Using FLEUR and PBEsol, we obtained the densities of states near the Fermi level of 11 crystals that contain chromium, listed in the table that follows. Structural relaxation was carried out separately, with r2SCAN, ahead of these calculations. The mean atomic mass listed alongside is simply derived from each formula.

```
crystal    structure  DOS within 0.2 eV of the Fermi level (states/eV per atom)  mean atomic mass (u)
VCrNi8          P4/m                                                      1.319                  57.2
CrP2            C2/m                                                      0.248                  38.0
NbCr2MoN2       P4mm                                                      0.423                  53.5
Cr3Rh          Pm-3n                                                      1.605                  64.7
Cr2AlC      P6_3/mmc                                                      0.824                  35.7
Cr3Pt          Pm-3n                                                      1.490                  87.8
TiCrP          P-62m                                                      0.530                  43.6
Nb2Cr3Mo        R-3m                                                      1.220                  73.0
Cr3Si          Pm-3n                                                      0.687                  46.0
Cr2B          I4/mcm                                                      0.875                  38.3
Cr3Pt       P6_3/mmc                                                      1.082                  87.8
```

Crystals with a higher density of states near the Fermi level tend to have a higher mean atomic mass as well, though not necessarily without exceptions. One departure concerns Cr2AlC and NbCr2MoN2. With 0.824 states/eV per atom, Cr2AlC has a higher density of states near the Fermi level than NbCr2MoN2 with 0.423 states/eV per atom, but its mean atomic mass is lower: 35.7 u compared with 53.5 u. At the top end of the density of states near the Fermi level values sits Cr3Rh with 1.605 states/eV per atom. At the bottom end is CrP2 with 0.248 states/eV per atom.